Formation energy, density and volume per atom of crystals of space group Pmmm

The formation energy, density and volume per atom of 10 crystals of space group Pmmm were calculated with PBE, using CP2K, and are given in the table. Mean atomic mass is not a calculated result. It follows from the formula.

| crystal | formation energy (eV/atom) | mean atomic mass (u) | density (g/cm³) | volume per atom (Å³) |
|---|---|---|---|---|
| Si2GeSnO8 | -1.8161 | 31 | 5.351 | 9.710 |
| YHfC4 | 0.2455 | 53 | 8.443 | 10.340 |
| TiNbW2O8 | -2.2714 | 53 | 7.763 | 11.345 |
| NbWO4 | -2.1710 | 57 | 8.147 | 11.575 |
| TiMoSi2 | -0.3216 | 50 | 5.750 | 14.439 |
| Lu2CoRuC2 | -0.3149 | 89 | 9.954 | 14.847 |
| Ti3TaSi4 | -0.4605 | 55 | 6.072 | 14.935 |
| ZrTi2VSi2Ge2 | -0.4152 | 55 | 5.738 | 15.892 |
| Ta3As5 | -0.0697 | 115 | 11.035 | 17.258 |
| CsPbI2Cl | -1.2890 | 126 | 4.569 | 45.743 |

Of all entries, CsPbI2Cl has the largest volume per atom, 45.743 Å³, and Si2GeSnO8 the smallest volume per atom, 9.710 Å³. On the whole, mean atomic mass follows volume per atom: the larger the volume per atom, the higher the mean atomic mass, with exceptions. Compare ZrTi2VSi2Ge2 and Lu2CoRuC2. ZrTi2VSi2Ge2 has a larger volume per atom (15.892 Å³ vs 14.847 Å³), but its mean atomic mass is lower: 55 u vs 89 u.